## Crystals that contain gallium, calculated elastic constant C33 and formation energy

The 11 crystals that contain gallium in the table come with their elastic constant C33 and formation energy. These are PET-OMAD-S results from UPET 0.3.1.

| crystal | structure | C33 (GPa) | formation energy (eV/atom) |
|---|---|---|---|
| Sc2GaAg | P4/mmm | 111 | −0.4867 |
| Ga5SbAs2P2 | R3m | 132 | −0.2743 |
| Ti3V3GaGe | R3 | 189 | −0.3189 |
| GaInAs2 | P-4m2 | 85 | −0.2364 |
| Ga4SbP2N | P-4m2 | 119 | −0.1751 |
| TaGaC2 | P3m1 | 232 | 0.3673 |
| Ga5In2As7 | R3m | 119 | −0.2571 |
| GaIn2P3 | P3m1 | 134 | −0.2401 |
| Mg2GaAgTe4 | I-42m | 51 | −0.5061 |
| CaGa2Se4 | I-4 | 24 | −0.9415 |
| BaGa2 | P4/nmm | 34 | −0.4554 |

The formation energy ranges from −0.9415 eV/atom for CaGa2Se4 to 0.3673 eV/atom for TaGaC2. In this table, formation energy and elastic constant C33 tend to rise together. The tendency does not hold for GaInAs2 compared with Ti3V3GaGe. GaInAs2 has the higher formation energy, −0.2364 eV/atom against −0.3189 eV/atom. Its elastic constant C33 of 85 GPa is still lower than the 189 GPa of Ti3V3GaGe.